The table below lists the effective electron mass and effective hole mass of 10 crystals that contain tellurium, calculated with PBE in CP2K. The structures used here come from an earlier relaxation with rev-vdW-DF2, a different method. Mean atomic masses were taken from the formulas, not from the calculations.

| crystal | mean atomic mass (u) | electron mass (mₑ) | hole mass (mₑ) |
|---|---|---|---|
| TlAgTeO3 (Iba2) | 81 | 0.57 | 4.2 |
| Mo4Te5Se3 (P3m1) | 105 | 0.59 | 1.9 |
| W4Te5Se3 (P3m1) | 134 | 0.50 | 1.4 |
| W2Mo2Te7Se (P3m1) | 128 | 0.56 | 1.4 |
| WMo3Te4Se4 (Pm) | 108 | 0.57 | 1.3 |
| WTeSe (P6_3mc) | 130 | 0.46 | 0.9 |
| WMoTe2Se2 (P-6m2) | 115 | 0.71 | 0.6 |
| Ge4TeSe2S (Cm) | 76 | 0.23 | 0.4 |
| GeBi2Te4 (R-3m) | 143 | 0.12 | 0.1 |
| Ge2BiSbTe5 (P3m1) | 124 | 0.10 | 0.1 |

Start with the extremes: the effective electron mass is largest for WMoTe2Se2, at 0.71 mₑ, and smallest for Ge2BiSbTe5, at 0.10 mₑ. Crystals with a larger effective hole mass mostly have a larger effective electron mass as well. An exception is W4Te5Se3: its effective hole mass is larger than that of WMoTe2Se2 (1.4 mₑ against 0.6 mₑ), yet its effective electron mass is smaller (0.50 mₑ against 0.71 mₑ). Averaged over the 3 crystals that contain germanium, the effective electron mass is 0.15 mₑ. The remaining crystals average 0.57 mₑ.